This table covers 6 crystals that contain gallium. Their density, Poisson's ratio and Fermi velocity come from r2SCAN calculations run in VASP. Unlike the other columns, the mean atomic mass follows directly from the formula.

```
crystal   structure  mean atomic mass (u)  density (g/cm³)  Poisson's ratio  mean Fermi velocity (×10⁵ m/s)
LaGa3    Cu3Au type                 87.02              6.6            0.254                           6.373
YGa3     Cu3Au type                 74.52              6.5            0.259                           7.993
MnGa2        P4/mmm                 64.79              6.6            0.241                           6.100
VGa          P4/mmm                 60.33              7.3            0.303                           4.150
MgGa3    Cu3Au type                 58.37              5.4            0.384                          12.719
AlGaNi2     Heusler                 53.52              7.5            0.337                           7.433
```

- In most pairs, the crystal with the higher mean atomic mass has the lower Poisson's ratio.
- The tendency fails for LaGa3 and MnGa2. Although LaGa3 has the higher mean atomic mass, 87.02 u against 64.79 u, its Poisson's ratio of 0.254 is higher than the 0.241 of MnGa2.
- At 0.384, the Poisson's ratio of MgGa3 is the highest in the set, and at 0.241, that of MnGa2 is the lowest.